The electron affinity and ionisation energy of films that contain germanium

We calculated the electron affinity and ionisation energy of 13 films that contain germanium. The method was LDA, and the program was GPAW 26.7.0. The results fill the table below. Before these calculations, the structures had been relaxed with r2SCAN.

| crystal | crystal structure | film | electron affinity (eV) | ionisation energy (eV) |
|---|---|---|---|---|
| Si4GeSn(010) | Imm2 | 6.0 Å, H-capped | 3.20 | 4.2 |
| Si2Ge(11-20) | P3m1 | 5.8 Å, H-capped | 3.24 | 4.8 |
| SiGe2(100) | C2/m | 11.9 Å, H-capped | 3.36 | 4.4 |
| SiGe5(010) | Imm2 | 6.1 Å, H-capped | 3.37 | 4.7 |
| SiGe(110) | zinc blende | 9.9 Å, H-capped | 3.40 | 4.5 |
| Si3Ge(010) | Pmc2_1 | 6.7 Å, H-capped | 3.73 | 4.7 |
| GeSn2Te2Se(11-20) | P3m1 | 4.3 Å | 3.89 | 4.8 |
| GeSnSeS(11-20) | R3m | 8.0 Å | 4.10 | 5.0 |
| Si6GeC(010) | Cm | 3.7 Å | 4.44 | 5.1 |
| Si3Ge4C(11-20) | P3m1 | 7.5 Å | 4.60 | 4.7 |
| Al4GeO8(001) | C2/m | 22.8 Å | 4.74 | 6.9 |
| ZrGeO4(010) | P2_1/c | 4.7 Å | 5.07 | 7.8 |
| GeO2(100) | rutile | 6.6 Å | 6.37 | 8.7 |

GeO2(100) has the highest ionisation energy in the table, at 8.7 eV. Si4GeSn(010) has the lowest, at 4.2 eV. Sort the crystals by ionisation energy, and the electron affinity mostly climbs along with it. Si2Ge(11-20) and SiGe(110) go against the trend. The ionisation energy is 4.8 eV for Si2Ge(11-20) and 4.5 eV for SiGe(110). But the electron affinity is 3.24 eV for Si2Ge(11-20) and 3.40 eV for SiGe(110), so it is smaller for Si2Ge(11-20). 3 crystals in the table contain oxygen. Their mean ionisation energy is 7.8 eV. For the rest, it is 4.7 eV.